We calculated the elastic constant C12 and mean nearest-neighbour distance for 9 crystals of four elements with PBE in VASP, and the results are listed below. The mean atomic mass only depends on which atoms are in the formula, so it is not part of the calculated results.

```
crystal             C12 (GPa)  mean nearest-neighbour distance (Å)  mean atomic mass (u)
CsPbBr2Cl (P4/mmm)        6.6                                 3.18                107.07
KAgSnF6 (F-43m)          24.4                                 2.18                 42.19
Cd4Te2SeS (P3m1)         32.7                                 2.71                101.98
SrCaNCl (R3m)            33.1                                 2.65                 44.29
Sc3CuTe2S3 (P-62m)       47.9                                 2.42                 61.09
BaZnNF (P4/nmm)          53.8                                 2.39                 58.93
Sr2MgMoO6 (Fm-3m)        79.6                                 2.12                 39.15
Ti2InNi2P (R3m)          94.4                                 2.38                 59.82
Mg2SiGeO6 (R3)          134.5                                 1.87                 24.53
```

As a general tendency, the mean nearest-neighbour distance is smaller where the elastic constant C12 is higher. The trend is not followed by Sc3CuTe2S3 and KAgSnF6. The elastic constant C12 of Sc3CuTe2S3 is higher (47.9 GPa, against 24.4 GPa for KAgSnF6), while the mean nearest-neighbour distance of Sc3CuTe2S3, at 2.42 Å, is larger than the 2.18 Å of KAgSnF6.